### Basal-plane lattice thermal conductivity at 300 K, maximum zone-centre phonon frequency without LO shift, volume per atom and minimum optical phonon frequency of crystals of space group R3m

What follows is a table of basal-plane lattice thermal conductivity at 300 K, maximum zone-centre phonon frequency without LO shift, volume per atom and minimum optical phonon frequency for 9 crystals of space group R3m, computed with PBEsol in the unnamed plane-wave code.

```
crystal     basal-plane lattice thermal conductivity at 300 K (W/(m K))  max. phonon at Γ, no LO shift (cm⁻¹)  volume per atom (Å³)  min. optical phonon at Γ (cm⁻¹)
Ga4In3As7                                                         14.70                                   263                  25.0                            28.15
Mg2Cd3Te5                                                          5.10                                   268                  33.8                            21.32
In7Sb3As4                                                          8.15                                   208                  30.9                            20.99
Ge11Pb3                                                            6.75                                   259                  26.5                            21.61
GaN                                                              170.50                                   703                  11.4                            87.02
AlIn4As5                                                          17.67                                   349                  27.1                            31.58
Ga3B2Sb5                                                          18.66                                   560                  24.0                            34.83
Zn5Cd2Te6S                                                         1.86                                   304                  28.3                            19.48
Si7Ge                                                             67.39                                   500                  20.3                            75.01
```

Mostly, the crystals with a higher basal-plane lattice thermal conductivity at 300 K also show a higher minimum optical phonon frequency. Compare In7Sb3As4 with Mg2Cd3Te5: In7Sb3As4 has the higher basal-plane lattice thermal conductivity at 300 K, 8.15 W/(m K) against 5.10 W/(m K), while its minimum optical phonon frequency of 20.99 cm⁻¹ is lower than the 21.32 cm⁻¹ of Mg2Cd3Te5. The highest minimum optical phonon frequency in the table belongs to GaN at 87.02 cm⁻¹, and the lowest to Zn5Cd2Te6S at 19.48 cm⁻¹.